Below are effective hole mass and band gap of 7 crystals that contain zinc. None of the values is measured. They were computed in CP2K with LDA. The structures were relaxed beforehand with HSE06. Unlike the other columns, the mean atomic mass is taken from the formula.

| crystal | structure | mean atomic mass (u) | hole mass (mₑ) | band gap (eV) |
|---|---|---|---|---|
| Zn2HgS3 | P1 | 71.3 | 0.5 | 0.6 |
| ZnSe | zinc blende | 72.2 | 0.2 | 1.0 |
| Zn2GaNO2 | Cmc2_1 | 41.1 | 0.4 | 1.1 |
| Y2ZnNiO6 | R-3 | 39.8 | 2.5 | 1.3 |
| ZnS | zinc blende | 48.7 | 0.3 | 1.8 |
| MgZn3C4N8 | R-3m | 23.8 | 0.7 | 2.0 |
| Mg3ZnC4N8 | R-3m | 18.6 | 0.9 | 2.4 |

- The mean atomic mass and the effective hole mass tend to move in opposite directions. Crystals with a higher mean atomic mass mostly have a smaller effective hole mass.
- The trend fails for Zn2HgS3 and Zn2GaNO2. By mean atomic mass, Zn2HgS3 is ahead: 71.3 u against 41.1 u. By effective hole mass, the result is larger for Zn2HgS3: 0.5 mₑ against 0.4 mₑ.
- For effective hole mass, Y2ZnNiO6 leads with 2.5 mₑ. ZnSe comes last with 0.2 mₑ.